**Calculated band gap and effective hole mass for crystals of space group Cmcm**

For 6 crystals of space group Cmcm, I calculated band gap and effective hole mass with LDA in CP2K, and the table collects them. Structures came from an earlier relaxation with r2SCAN. Mean atomic masses are taken from the formulas rather than calculated.

```json
[
  {"crystal": "MnSeO4", "band gap (eV)": 0.46, "mean atomic mass (u)": 32.98, "hole mass (mₑ)": 1.0},
  {"crystal": "MnSO4", "band gap (eV)": 1.44, "mean atomic mass (u)": 25.17, "hole mass (mₑ)": 1.3},
  {"crystal": "CsInCl2", "band gap (eV)": 1.55, "mean atomic mass (u)": 79.66, "hole mass (mₑ)": 0.6},
  {"crystal": "CdSO4", "band gap (eV)": 2.94, "mean atomic mass (u)": 34.74, "hole mass (mₑ)": 3.3},
  {"crystal": "KNaCl2", "band gap (eV)": 2.99, "mean atomic mass (u)": 33.25, "hole mass (mₑ)": 3.9},
  {"crystal": "CsNaCl2", "band gap (eV)": 4.36, "mean atomic mass (u)": 56.70, "hole mass (mₑ)": 1.4}
]
```

The largest effective hole mass in the table belongs to KNaCl2 at 3.9 mₑ, and the smallest to CsInCl2 at 0.6 mₑ. In general, a larger effective hole mass comes with a larger band gap in this table. An exception shows up with MnSeO4, whose effective hole mass of 1.0 mₑ is larger than that of CsInCl2 (0.6 mₑ). Its band gap, 0.46 eV, is nonetheless smaller than the 1.55 eV of CsInCl2. Calculated at the LDA level, band gaps are typically smaller than measured.